# Calculated bulk modulus and shear modulus, crystals of three elements

7 crystals of three elements, each with its bulk modulus and shear modulus. The numbers come from my PET-OMat-S calculations in UPET.

```
crystal	structure	bulk modulus (GPa)	shear modulus (GPa)
LiIn2Rh	Heusler	85.89	31
Lu3Sc5Se	P-62m	51.61	30
Zr2HfN3	P6_3/mmc	235.65	140
Fe3Ni3C2	C2	215.55	81
NaNbS2	P6_3/mmc	78.46	45
Pb5Se3S2	R-3m	46.95	24
TmInFe2	Heusler	54.12	28
```

The bulk modulus and the shear modulus tend to rise together in this table. One exception: LiIn2Rh has a higher bulk modulus than NaNbS2, 85.89 GPa against 78.46 GPa, but its shear modulus is lower, 31 GPa against 45 GPa. Of all entries, Zr2HfN3 has the highest bulk modulus (235.65 GPa) and Pb5Se3S2 the lowest (46.95 GPa).